## A table of formation energy and lattice parameter a for crystals of space group P4/mcc that contain arsenic

Below you will find 12 crystals of space group P4/mcc that contain arsenic, together with their formation energy and lattice parameter a. These numbers were calculated using VASP 6.6.1 and PBE. The mean atomic mass is fixed by the formula alone, so it does not depend on the calculations.

```
crystal,mean atomic mass (u),formation energy (eV/atom),a (Å)
V4CoAs,56.3,-0.17,5.76
V4NiAs,56.2,-0.13,5.77
MnMo4As,85.6,0.08,5.92
Ti4CrAs,53.1,-0.26,6.04
Nb4MnAs,83.6,-0.19,6.24
Hf4MnAs,140.6,-0.42,6.37
Hf4NiAs,141.3,-0.55,6.48
Zr4CoAs,83.1,-0.57,6.49
Zr4MnAs,82.5,-0.44,6.50
Dy4NiAs,130.6,-0.55,6.83
Er4NiAs,133.8,-0.56,6.84
Er4CoAs,133.8,-0.51,6.85
```

Of the crystals in the table, Er4CoAs has the largest lattice parameter a, at 6.85 Å, and V4CoAs has the smallest, at 5.76 Å. As a rule, crystals with a larger lattice parameter a have a lower formation energy, though there are exceptions. Compared with Zr4CoAs, Er4CoAs has the larger lattice parameter a (6.85 Å against 6.49 Å), yet its formation energy of −0.51 eV/atom is higher than the −0.57 eV/atom of Zr4CoAs.